### Films with (100) faces: surface energy, work function, density of states near the Fermi level and mean nearest-neighbour distance

The table below lists the surface energy, work function, density of states near the Fermi level and mean nearest-neighbour distance of 9 films with (100) faces, all calculated with PBE in GPAW.

| crystal | crystal structure | film | surface energy (J/m²) | work function (eV) | DOS within 0.2 eV of the Fermi level (states/eV per atom) | mean nearest-neighbour distance (Å) |
|---|---|---|---|---|---|---|
| VW(100) | Cmmm | 6.2 Å | 3.557 | 4.005 | 1.91 | 2.5307 |
| VCoCu(100) | I4mm | 6.0 Å | 2.473 | 4.259 | 1.19 | 2.3514 |
| WMoSi4(100) | Cmmm | 6.8 Å | 2.203 | 4.255 | 0.67 | 2.5582 |
| Hf3Ge2(100) | P4/mbm | 3.6 Å | 2.133 | 3.904 | 1.43 | 2.7733 |
| TiAl2(100) | Cmmm | 5.9 Å | 1.723 | 4.185 | 0.70 | 2.7639 |
| TaWSi2Ge2(100) | C2/m | 12.3 Å | 1.705 | 4.242 | 0.56 | 2.6433 |
| Ga3Co(100) | P4_2/mnm | 6.3 Å | 1.451 | 4.216 | 0.79 | 2.3963 |
| ZrPtGe2(100) | Pmn2_1 | 8.2 Å | 1.153 | 4.089 | 0.53 | 2.6187 |
| Li2Ag5(100) | C2/m | 9.7 Å | 0.734 | 3.948 | 0.31 | 2.8018 |

Where the density of states near the Fermi level is higher, the surface energy tends to be higher too. The trend does not hold for Ga3Co(100) and WMoSi4(100). The density of states near the Fermi level of Ga3Co(100) (0.79 states/eV per atom) exceeds that of WMoSi4(100) (0.67 states/eV per atom), while the surface energy of Ga3Co(100) (1.451 J/m²) is lower than the 2.203 J/m² of WMoSi4(100). VW(100) has the highest surface energy in the table, 3.557 J/m², while Li2Ag5(100) has the lowest, 0.734 J/m².